Below are the formation energy and density of 16 crystals of space group P3m1, all computed with PET-MAD-S 1.6 using UPET.

| crystal | formation energy (eV/atom) | density (g/cm³) |
|---|---|---|
| Si4GeSnC2 | 0.37 | 4.077 |
| Si5Ge2SnC4 | 0.32 | 4.383 |
| NbSi3Ge2C2 | 0.30 | 4.450 |
| TaWSi | 0.18 | 13.279 |
| Ru2Mo2CN3 | 0.14 | 8.762 |
| SiGeSn | 0.10 | 4.725 |
| SiGe4Sn | 0.06 | 4.962 |
| AlIn4SbN6 | -0.10 | 6.336 |
| In3AsPN | -0.11 | 5.613 |
| GaAuSe2 | -0.26 | 6.910 |
| AuPd2Sn2 | -0.35 | 10.945 |
| Al3Ga5As8 | -0.50 | 4.668 |
| MgZn5Pb2Te8 | -0.54 | 5.627 |
| Mg2Cu4Se3S3 | -0.60 | 4.318 |
| MgCd2Te2Se | -0.83 | 5.005 |
| MgZn3S4 | -1.17 | 3.555 |

TaWSi tops the table in density with 13.279 g/cm³, while MgZn3S4 is at the bottom with 3.555 g/cm³. No clear trend connects formation energy with density in this table.